## Values of volume per atom, formation energy and density for crystals of space group Amm2

The 16 crystals of space group Amm2 below are listed with their volume per atom, formation energy and density, computed by SevenNet-l3i5 in SevenNet. The mean atomic mass is not a calculated result. It follows from the chemical formula.

| crystal | volume per atom (Å³) | formation energy (eV/atom) | mean atomic mass (u) | density (g/cm³) |
|---|---|---|---|---|
| KLiH2O2 | 12.688 | −1.26 | 13.3 | 1.746 |
| Zr3TiO8 | 11.415 | −3.18 | 37.5 | 5.449 |
| Al3CoNiCu | 12.282 | −0.52 | 43.7 | 5.906 |
| Sr2TiSnO6 | 13.205 | −2.66 | 43.8 | 5.506 |
| TiPdSi4 | 14.582 | −0.34 | 44.4 | 5.060 |
| K2TaNbO6 | 13.399 | −2.56 | 44.8 | 5.553 |
| SrTi2PbO6 | 12.680 | −2.72 | 48.7 | 6.372 |
| Ba2CaZr3O9 | 15.165 | −3.18 | 48.8 | 5.346 |
| Sr2HfTiO6 | 13.449 | −3.25 | 49.8 | 6.144 |
| TiTaAl2 | 16.591 | −0.34 | 70.7 | 7.076 |
| Mn3Ni3Sn2 | 13.706 | −0.06 | 72.3 | 8.758 |
| Y2AlFe2Sb | 20.452 | −0.38 | 73.0 | 5.930 |
| ZrHfSn2Pb4O12 | 14.566 | −1.94 | 76.4 | 8.709 |
| ZrHf2Pb3O9 | 14.793 | −2.52 | 80.9 | 9.083 |
| GaIn3As3P | 27.370 | −0.26 | 83.7 | 5.080 |
| Ni2Pt4Ge3 | 14.964 | −0.34 | 124.0 | 13.755 |

The volume per atom is largest for GaIn3As3P and smallest for Zr3TiO8, at 27.370 Å³ and 11.415 Å³ respectively. A higher mean atomic mass mostly goes with a larger volume per atom in these crystals. An exception is ZrHfSn2Pb4O12: its mean atomic mass is higher than that of Ba2CaZr3O9 (76.4 u against 48.8 u), yet its volume per atom is smaller (14.566 Å³ against 15.165 Å³).